For 10 hydrogen-doped crystals the table gives change in volume per atom and distance to the site's neighbours, each value calculated at the MACE-MPA-0+D3(BJ) level with MACE.

| crystal | crystal structure | defect | change in volume (%) | mean distance to neighbours (Å) |
|---|---|---|---|---|
| La2O3 | P-3m1 | H-doped, cell of 45 atoms | -0.386 | 2.436 |
| CuBiSeO | P4/nmm | H-doped, cell of 32 atoms | -0.506 | 2.372 |
| ZnIn4CdO8 | F-43m | H-doped, cell of 28 atoms | 0.273 | 2.273 |
| YTaO4 | P2_1 | H-doped, cell of 24 atoms | -0.622 | 2.106 |
| SnO2 | Pbcn | H-doped, cell of 24 atoms | 1.228 | 2.104 |
| GeSnO4 | P2/c | H-doped, cell of 24 atoms | 1.502 | 2.086 |
| ZnO | zinc blende | H-doped, cell of 32 atoms | -0.751 | 1.949 |
| BeO | P4_2/mnm | H-doped, cell of 64 atoms | -0.751 | 1.703 |
| ZrSiO4 | I4_1/amd | H-doped, cell of 36 atoms | -0.253 | 1.503 |
| MgCO3 | R-3c | H-doped, cell of 30 atoms | 0.723 | 1.136 |

H-doped La2O3 comes out with the largest distance to the site's neighbours in the table, 2.436 Å, while H-doped MgCO3 has the smallest, 1.136 Å. Knowing the change in volume per atom of a crystal here doesn't tell you much about its distance to the site's neighbours, since the two aren't related in any obvious way.